The table lists the band gaps of 12 crystals of space group R3m, calculated with mBEEF in VASP 6.6.1. All values refer to crystal structures that had been relaxed with r2SCAN in an earlier step. The mean atomic mass is included for reference. It is derived from the formula rather than from the calculations.

```
crystal	band gap (eV)	mean atomic mass (u)
In5SbP2N2	0.000	78.6
Zn5Cd2Te7	1.296	103.2
Ga2In2AsN3	0.000	60.8
Al3Cu3Ag	0.000	54.2
Mg2Cd2TeS3	0.964	62.2
Zn5Cd2S7	2.262	55.4
GaInCdO4	1.321	51.6
Al5SbP2N2	0.000	34.7
InGaZnO4	1.877	44.8
B5SbP2N2	0.000	26.6
Zn2Cd2TeS3	0.241	72.4
In4CdP4Se	0.986	77.5
```

For Zn5Cd2Te7 and GaInCdO4, the band gap is almost the same (1.296 eV versus 1.321 eV), whereas the mean atomic mass differs clearly (103.2 u versus 51.6 u). Neither a rising nor a falling trend of the mean atomic mass with the band gap can be identified in these data.

Calculations of this kind do not show whether all of these crystals can be made, and some of them exist only on paper.